## Density of states near the Fermi level and work function for a set of films that contain titanium

For 9 films that contain titanium, the density of states near the Fermi level and work function given here were calculated with revPBE, using SIESTA 5.4.2. All structures used here had first been relaxed with PBEsol.

```
crystal           crystal structure   film  DOS within 0.2 eV of the Fermi level (states/eV per atom)  work function (eV)
TiGa(110)                    P4/mmm  3.9 Å                                                      2.092                3.58
TiAl2Co2(110)                  I4mm  6.0 Å                                                      0.958                4.16
Ti3In(0001)                P6_3/mmc  9.5 Å                                                      1.639                3.75
TiMoN2(10-10)                 P-3m1  4.9 Å                                                      0.560                3.89
TiNi4W(100)                    C2/m  7.7 Å                                                      1.081                4.38
TiVSi2Ge2(100)                   C2  4.2 Å                                                      0.552                4.12
TiV3Al2C2(11-20)               P3m1  4.4 Å                                                      0.540                3.48
ZrTiCoSi2(100)                I-4m2  3.8 Å                                                      0.939                3.21
TiSiGe(001)                    P2/c  8.4 Å                                                      0.558                3.64
```

No clear connection between the density of states near the Fermi level and the work function can be seen among these crystals. The density of states near the Fermi level is highest for TiGa(110) and lowest for TiV3Al2C2(11-20), with values of 2.092 states/eV per atom and 0.540 states/eV per atom.